### Shear modulus, elastic constant C11 and maximum zone-centre phonon frequency without LO shift for crystals that contain vanadium

We calculated the shear modulus, elastic constant C11 and maximum zone-centre phonon frequency without LO shift of 19 crystals that contain vanadium at the MACE-MPA-0 level with MACE. The values are listed in the table below.

| crystal | structure | shear modulus (GPa) | C11 (GPa) | max. phonon at Γ, no LO shift (cm⁻¹) |
|---|---|---|---|---|
| Sc6VTe2 | P-62m | 27.84 | 89 | 186.8 |
| VGaP | P-62m | 19.25 | 159 | 401.9 |
| Hf3V2Al3 | P6_3/mcm | 41.75 | 201 | 297.4 |
| VAlN2 | P-4m2 | 41.97 | 214 | 602.3 |
| YScV2O6 | P-3m1 | 58.33 | 240 | 582.3 |
| Sr2VBiO6 | P4/mmm | 61.77 | 244 | 664.1 |
| V8Au | I4/mmm | 49.54 | 245 | 253.6 |
| V6PdSi | Pm-3 | 71.71 | 274 | 293.1 |
| V3Al2MoN2 | P3m1 | 94.06 | 313 | 558.8 |
| TaV6N7 | R-3 | 68.51 | 314 | 546.9 |
| NbVMo2 | P4/mmm | 63.49 | 330 | 264.6 |
| TaV2MoP4 | P-6m2 | 128.30 | 340 | 305.7 |
| Ta3VC2 | P6_3/mmc | 80.38 | 399 | 647.3 |
| HfVN2 | P4/mmm | 105.98 | 407 | 464.4 |
| V2FeMo | Heusler | 89.40 | 426 | 256.4 |
| ZrVC2 | P4/mmm | 151.64 | 431 | 654.7 |
| NbV5C3N3 | P3m1 | 103.82 | 443 | 600.5 |
| HfTiVN3 | I4mm | 122.48 | 454 | 601.9 |
| TaVC2 | P4/mmm | 191.32 | 586 | 570.1 |

There is a broad tendency for the shear modulus to increase with the elastic constant C11: entries with a higher elastic constant C11 mostly show a higher shear modulus. V2FeMo and TaV2MoP4 provide a counterexample. The elastic constant C11 of V2FeMo is higher (426 GPa against 340 GPa), but the shear modulus of V2FeMo is lower (89.40 GPa against 128.30 GPa). Of the crystals listed, 4 contain carbon. Their elastic constant C11 averages 465 GPa, whereas the remaining crystals average 283 GPa. Across the table, the elastic constant C11 is highest for TaVC2 (586 GPa) and lowest for Sc6VTe2 (89 GPa).